Table of band gap and net spin moment per atom for crystals that contain fluorine

The table lists band gap and net spin moment per atom for 10 crystals that contain fluorine, all calculated with LAK in VASP 6.6.1. The geometries used here come from an earlier relaxation with PBEsol.

| crystal | band gap (eV) | net moment per atom (μB) |
|---|---|---|
| MgNiF4 (Cmmm) | 3.551 | 0.333 |
| MgMnF4 (Cmmm) | 3.103 | 0.833 |
| KNaNiF4 (I4mm) | 2.857 | 0.286 |
| MnInF3 (R3m) | 2.362 | 1.000 |
| MgCoF4 (Cmmm) | 1.845 | 0.500 |
| CrGaF5 (Immm) | 0.530 | 0.571 |
| FeNiF4 (Cmmm) | 0.212 | 1.000 |
| Rb2KVF6 (Fm-3m) | 0.000 | 0.200 |
| K2MnAgF6 (Fm-3m) | 0.000 | 0.400 |
| K2MnCuF6 (Fm-3m) | 0.000 | 0.400 |

Across these crystals, band gap and net spin moment per atom do not follow each other in any evident way.